## Change in volume per atom and distance to the site's neighbours for point defects in crystals that contain selenium

Here we look at 10 point defects in crystals that contain selenium. Their change in volume per atom and distance to the site's neighbours were calculated with MACE-MPA-0+D3(BJ), using MACE, and are collected in the table.

| crystal | crystal structure | defect | change in volume (%) | mean distance to neighbours (Å) |
|---|---|---|---|---|
| InSe | R3m | Be-doped, cell of 28 atoms | -1.79 | 2.33 |
| GaSe | P6_3mc | Ge-doped, cell of 48 atoms | -0.21 | 2.47 |
| Ga3InSe4 | P3m1 | Si-doped, cell of 32 atoms | -1.95 | 2.39 |
| Ga8Se5S3 | P3m1 | 12.5% Si | -1.69 | 2.42 |
| HfSe2 | CdI2 type | Sn-doped, cell of 27 atoms | 1.91 | 2.72 |
| Ga4Se3S | P3m1 | 25% Pb | 4.16 | 2.91 |
| Mo2TeSe3 | P3m1 | Bi-doped, cell of 24 atoms | 1.30 | 2.83 |
| Mo4SeS7 | Pm | 14.3% As | 0.51 | 2.54 |
| WMoSe4 | C2/m | Bi-doped, cell of 24 atoms | 3.02 | 2.78 |
| Ga4In4Se7S | P3m1 | 8.33% Zn | -0.57 | 2.46 |

As a rule, the distance to the site's neighbours and the change in volume per atom rise together here, although the rule need not hold for every pair. Not every pair follows this. Although Si-doped Ga3InSe4 has a larger distance to the site's neighbours than Be-doped InSe (2.39 Å against 2.33 Å), its change in volume per atom is smaller (-1.95 % against -1.79 %). If we separate the 3 crystals that contain indium from the rest, the mean distance to the site's neighbours is 2.39 Å for the first group and 2.67 Å for the second.